Volume per atom, density and density of states near the Fermi level of crystals that contain cobalt

This memo reports volume per atom, density and density of states near the Fermi level for 19 crystals that contain cobalt. All values come from HSE06 calculations in the unnamed plane-wave code.

```
crystal      structure  volume per atom (Å³)  density (g/cm³)  DOS within 0.2 eV of the Fermi level (states/eV per atom)
CoAu3       Cu3Au type                  16.5           16.329                                                       0.23
Ta2Co           I4/mcm                  15.2           15.293                                                       0.65
CoW          CsCl type                  13.6           14.842                                                       0.44
Hf2Co           I4/mcm                  17.9           12.826                                                       0.72
MnCo5Pt2        I4/mmm                  13.3           11.547                                                       0.23
CoPt2W2Si4        P3m1                  15.6           10.984                                                       0.36
Co2Sn3Pb          Fmm2                  18.3           10.297                                                       0.34
GaCo         CsCl type                  11.4            9.336                                                       0.27
CoGe              C2/m                  12.8            8.538                                                       0.28
GaFeCo2        Heusler                  12.0            8.440                                                       0.72
CoTe2        CdI2 type                  22.7            7.662                                                       0.33
VCo          CsCl type                  12.3            7.428                                                       0.23
AlFeCo2        Heusler                  11.5            7.256                                                       0.39
ZrCo2Si2        I4/mmm                  13.1            6.719                                                       0.29
CoSi              Pnma                  11.1            6.487                                                       0.17
Al3CoNi2         P-3m1                  11.6            6.162                                                       0.49
Al3CoNiCu         Amm2                  12.4            5.852                                                       0.32
AlCo2Si2         P-3m1                  11.9            5.628                                                       0.22
CaCo2O6          P-31m                  11.2            4.167                                                       0.14
```

At 16.329 g/cm³, the density of CoAu3 is the highest in the set. CaCo2O6 has the lowest, 4.167 g/cm³. The density and the volume per atom mostly increase together across the table.

CoW and CoTe2 go the other way. CoW has the higher density, 14.842 g/cm³ against 7.662 g/cm³, and still its volume per atom is smaller, 13.6 Å³ against 22.7 Å³. Mean atomic mass divided by volume per atom gives the density. A factor of 1.6605 turns u per Å³ into g/cm³. For the 4 crystals that contain aluminium, the density averages 6.224 g/cm³. The rest average 10.060 g/cm³.